# Elastic constant C44 and Debye temperature of crystals that contain copper

We use UPET with PET-OMat-S to calculate the elastic constant C44 and Debye temperature of 11 crystals that contain copper. The table shows the results.

| crystal | structure | C44 (GPa) | elastic Debye temperature (K) |
|---|---|---|---|
| Ti3Cu2Mo | P-3m1 | 30 | 308.1 |
| CoCu3 | I4/mmm | 89 | 366.9 |
| AlGaCu2Rh2Ru2 | P4mm | 116 | 382.3 |
| Ti3TaCu2 | P4/mmm | 74 | 314.2 |
| Co3Cu | R-3m | 68 | 447.2 |
| CuAuSn2 | P3m1 | 29 | 189.1 |
| HfCu3 | P6_3/mmc | 32 | 219.7 |
| ScCu | CsCl type | 49 | 341.4 |
| CoNiCu2 | P3m1 | 52 | 400.7 |
| CeCuBi | half-Heusler | 19 | 193.2 |
| MnCuAgSnSe4 | I-4 | 22 | 195.0 |

The elastic constant C44 ranges from 19 GPa for CeCuBi up to 116 GPa for AlGaCu2Rh2Ru2. As a rule, the table shows a higher elastic constant C44 for crystals whose Debye temperature is higher. Compared with CoCu3, Co3Cu goes against the trend. It has a higher Debye temperature, 447.2 K instead of 366.9 K, and still its elastic constant C44 of 68 GPa is lower than the 89 GPa of CoCu3. With a Debye temperature of 308.1 K for Ti3Cu2Mo and 314.2 K for Ti3TaCu2, the two crystals are almost equal in this respect, yet the elastic constant C44 is 30 GPa for Ti3Cu2Mo and 74 GPa for Ti3TaCu2.